Density of states near the Fermi level, distance to the site's neighbours and change in volume per atom of point defects in crystals that contain titanium

The density of states near the Fermi level, distance to the site's neighbours and change in volume per atom in the following table were computed in the unnamed code with PBEsol, for 18 point defects in crystals that contain titanium.

```
crystal    crystal structure                                           defect  DOS within 0.4 eV of the Fermi level (states/eV per atom)  mean distance to neighbours (Å)  change in volume (%)
TiRu               CsCl type                       Mo-doped, cell of 32 atoms                                                      0.404                             2.64                 0.120
TiCoSi                 P-62m                       Ni-doped, cell of 27 atoms                                                      0.714                             2.62                 0.194
TiAg                  P4/nmm                       Ta-doped, cell of 32 atoms                                                      0.621                             2.86                 0.184
Ti2N                I4_1/amd                                          12.5% V                                                      0.522                             1.99                -1.956
Ti3In3Ir2              P-62m                       Sc-doped, cell of 24 atoms                                                      0.514                             2.93                 1.218
Ti2In5                P4/mbm                       Nb-doped, cell of 28 atoms                                                      0.622                             2.99                 0.076
Ti3Pd5                P4/mmm                       Nb-doped, cell of 32 atoms                                                      0.796                             2.91                 0.486
TiTaNb2N4               P3m1  25% C, +1.5% biaxial strain in the (0001) plane                                                      0.339                             2.14                -0.209
Ti3Au                  Pm-3n                                         12.5% Ni                                                      1.117                             2.76                -1.095
TiTaSi4                 F222                       Zr-doped, cell of 36 atoms                                                      0.271                             2.87                 1.305
Ti3C2F                 P-4m2                       As-doped, cell of 24 atoms                                                      0.673                             2.45                 4.247
Ti3Mn8Al                P3m1                       Hf-doped, cell of 36 atoms                                                      1.137                             2.81                 0.976
TiTaNb2C4               P4mm                        W-doped, cell of 32 atoms                                                      0.334                             2.18                -0.577
Ti3AlC                 Pm-3m                        P-doped, cell of 35 atoms                                                      0.719                             2.25                 3.452
HfTiGa4                I-4m2                       In-doped, cell of 24 atoms                                                      0.369                             2.87                 1.814
Ba2TiNbO6             P4/mmm                        P-doped, cell of 30 atoms                                                      0.178                             2.28                 4.170
TiSi2                   Fddd                                         12.5% Mg                                                      0.372                             2.76                 1.763
TiAl3             Cu3Au type                       Ge-doped, cell of 32 atoms                                                      0.569                             2.79                -0.046
```

Comparing the density of states near the Fermi level with the distance to the site's neighbours, there is no clear relation between them for this set of crystals.